### Crystals of space group P6/mmm: elastic constant C11, maximum zone-centre phonon frequency without LO shift and bulk modulus

The table lists 6 crystals of space group P6/mmm. For each crystal it gives the elastic constant C11, maximum zone-centre phonon frequency without LO shift and bulk modulus. All values were calculated with PBEsol in the unnamed plane-wave code.

<table>
<tr><th>crystal</th><th>C11 (GPa)</th><th>max. phonon at Γ, no LO shift (cm⁻¹)</th><th>bulk modulus (GPa)</th></tr>
<tr><td>GaIr3Ge2</td><td>313.5</td><td>277.4</td><td>200.33</td></tr>
<tr><td>NaIn2</td><td>56.0</td><td>145.9</td><td>31.25</td></tr>
<tr><td>GaCo3Ge2</td><td>293.2</td><td>346.7</td><td>174.22</td></tr>
<tr><td>GaRh3Ge2</td><td>280.5</td><td>303.5</td><td>173.46</td></tr>
<tr><td>HfB2</td><td>618.7</td><td>818.9</td><td>261.78</td></tr>
<tr><td>ThV2H2</td><td>165.5</td><td>1037.8</td><td>125.80</td></tr>
</table>

HfB2 has the highest bulk modulus in the table, at 261.78 GPa. NaIn2 has the lowest, at 31.25 GPa. The order by bulk modulus and the order by elastic constant C11 are identical. Every crystal keeps its place. Only one element differs along GaCo3Ge2 174.22 GPa, GaRh3Ge2 173.46 GPa, GaIr3Ge2 200.33 GPa. It moves down its group. The bulk modulus does not follow a single direction.